Band gap and effective electron mass of crystals that contain oxygen

For 7 crystals that contain oxygen, we calculated the band gap and effective electron mass with SOGGA as implemented in VASP. The crystal structures had been relaxed beforehand with a different method, HSE06. Unlike the other columns, the mean atomic mass was not calculated but taken from the formula.

```
crystal              band gap (eV)  electron mass (mₑ)  mean atomic mass (u)
SrNiO3 (P6_3mc)                1.2               1.629                 38.86
TaGaO4 (P2/c)                  3.5               0.899                 52.44
Ba3SrO8 (Immm)                 2.1               0.601                 52.30
LiTaO3 (R3c)                   3.8               0.961                 47.18
Mg2ZnCdO4 (P3m1)               0.7               0.231                 36.30
BaSr3O8 (Immm)                 2.5               0.601                 44.02
Al2GaInCu4O8 (C2/m)            1.2               0.558                 38.79
```

On the whole, the band gap and the mean atomic mass rise together, with a larger band gap mostly matching a higher mean atomic mass. The tendency does not hold for LiTaO3 and TaGaO4. Although LiTaO3 has a larger band gap, 3.8 eV compared with 3.5 eV, its mean atomic mass of 47.18 u is lower than the 52.44 u of TaGaO4. The band gap is largest for LiTaO3 and smallest for Mg2ZnCdO4.